Calculated shear modulus and longitudinal speed of sound of crystals that contain lutetium

We calculated the shear modulus and longitudinal speed of sound of 12 crystals that contain lutetium. The method was PET-OMat-S. The calculations ran in UPET.

```
crystal       structure  shear modulus (GPa)  longitudinal speed of sound (km/s)
Lu3YNi4Sb4        P-43m                   64                               4.442
Lu2Fe3Si5          Ibam                  101                               6.197
LiLu2ZnIn2        P-6m2                   29                               3.382
LaLuB4C4           P4/m                  109                               7.075
LuFe4P12           Im-3                  116                               7.495
Cs3La2LuS6         C2/m                   21                               3.795
Lu2VAsO8          I-4m2                   58                               5.753
LuHg          CsCl type                   30                               2.910
Lu2Fe3NiB4C2       C222                   73                               5.768
LuMnRh2         Heusler                   58                               4.368
Lu2Se3             Immm                   27                               3.397
Lu2Ru3Si5          Ibam                   81                               5.718
```

LuFe4P12 has the highest longitudinal speed of sound, with 7.495 km/s. LuHg has the lowest, with 2.910 km/s. Crystals with a higher shear modulus mostly have a higher longitudinal speed of sound as well. Not every pair follows the trend. For LuHg, the shear modulus is 30 GPa and the longitudinal speed of sound is 2.910 km/s. For Cs3La2LuS6, they are 21 GPa and 3.795 km/s. So LuHg has the higher shear modulus but the lower longitudinal speed of sound. Group the crystals by whether they contain iron. There are 3 that do, with a mean longitudinal speed of sound of 6.487 km/s. The others have a mean longitudinal speed of sound of 4.538 km/s.